**Table of elastic constant C12, density, elastic constant C11 and Young's modulus for crystals of three elements**

We ran PET-OMAD-S calculations in UPET 0.3.1 on 13 crystals of three elements, and the table shows the resulting elastic constant C12, density, elastic constant C11 and Young's modulus.

```
crystal,structure,C12 (GPa),density (g/cm³),C11 (GPa),Young's modulus (GPa)
K4CdBi2,R-3m,6,3.6,20,13
AlInTe3,R-3,45,6.0,78,34
Al2GaSb3,I-4m2,17,4.7,91,71
ScAgSn,half-Heusler,65,6.8,109,90
Al7SbAs6,R3m,40,3.8,114,87
Al2InP3,P3m1,52,3.3,131,94
Al3InP4,P-4m2,36,3.1,137,97
LiMoS2,R-3m,38,4.7,144,106
Sr6ZrO8,Fm-3m,52,4.8,169,137
HfAlAu,half-Heusler,101,11.1,207,166
Ta2AgRu,I4/mmm,218,14.8,224,122
NbRuMo2,F-43m,189,10.4,369,233
ScNbB4,P6/mmm,59,5.4,531,464
```

Looking at the density, the values span from 3.1 g/cm³ for Al3InP4 to 14.8 g/cm³ for Ta2AgRu. On the whole, the elastic constant C12 follows the density: where the density is higher, the elastic constant C12 tends to be higher too.

Al2GaSb3 and Al2InP3 break the pattern: Al2GaSb3 has the higher density of the two (4.7 g/cm³ versus 3.3 g/cm³), and still its elastic constant C12 (17 GPa) is lower than that of Al2InP3 (52 GPa). K4CdBi2 and Al3InP4 also go against the tendency. The density of K4CdBi2 is higher at 3.6 g/cm³, compared with 3.1 g/cm³ for Al3InP4, but its elastic constant C12 is lower, 6 GPa against 36 GPa.